# Calculated density and lattice parameter a for crystals of the CsCl type

I calculated the density and lattice parameter a of 9 crystals of the CsCl type with SevenNet-l3i5. The program used was SevenNet 0.13.0. The results are collected in the table.

```
crystal  density (g/cm³)  a (Å)
TaMo              13.584   3.23
GaRu              10.146   3.03
LiPt              13.242   2.94
LiPd               6.956   3.00
TiAg               7.383   3.27
LiNi               5.072   2.78
NbRu               9.954   3.19
SrHg               7.353   4.02
ScCu               5.221   3.26
```

Among these crystals, the lattice parameter a is largest for SrHg, with 4.02 Å. It is smallest for LiNi, with 2.78 Å. I could not find a clear trend between the lattice parameter a and the density in this table.

One element changes down its group in the series LiNi 2.78 Å, LiPd 3.00 Å, LiPt 2.94 Å. The lattice parameter a neither increases nor decreases all the way. A mean lattice parameter a of 2.91 Å is found for the 3 crystals that contain lithium. The remaining crystals give a mean of 3.33 Å.